## Computed bulk modulus, longitudinal speed of sound and effective electron mass, crystals of three elements

Scope: 17 crystals of three elements. Quantities: bulk modulus, longitudinal speed of sound and effective electron mass. Method: PBEsol, run in VASP 6.6.1.

| crystal | structure | bulk modulus (GPa) | longitudinal speed of sound (km/s) | electron mass (mₑ) |
|---|---|---|---|---|
| In4Te3S3 | P1 | 21.8 | 2.76 | 0.129 |
| LiBeP | P4/nmm | 64.7 | 7.84 | 0.319 |
| LaYTe3 | P3m1 | 43.6 | 3.07 | 0.366 |
| Cd2As3P | C2 | 46.6 | 3.69 | 0.226 |
| GaAlN2 | R-3m | 247.9 | 9.10 | 0.322 |
| CsSbF6 | R-3 | 11.4 | 2.19 | 0.867 |
| In2HgSe4 | I-4 | 29.0 | 2.80 | 0.067 |
| YGaN2 | R-3m | 186.2 | 6.13 | 0.403 |
| Al2InF9 | P-3m1 | 115.0 | 7.38 | 0.615 |
| Ge2TeSe | R3m | 47.0 | 3.85 | 0.330 |
| Zn3Se2S | I-4m2 | 69.5 | 4.67 | 0.115 |
| CdSO4 | Cmcm | 60.2 | 4.71 | 0.414 |
| Sr2FeH6 | Fm-3m | 54.6 | 5.05 | 1.084 |
| Al4PN3 | Pm-3m | 190.5 | 10.54 | 0.256 |
| K3BrO | Pm-3m | 21.9 | 3.98 | 0.345 |
| CaMgGe | half-Heusler | 44.5 | 5.34 | 0.335 |
| HfGeO4 | I4_1/a | 236.0 | 6.57 | 0.736 |

- Sorting by longitudinal speed of sound gives no clear ordering of the effective electron mass.
- Sr2FeH6 has the largest effective electron mass in the table, 1.084 mₑ, and In2HgSe4 the smallest, 0.067 mₑ.
- For the 3 crystals that contain selenium, the mean effective electron mass is 0.171 mₑ, compared with 0.458 mₑ for the others.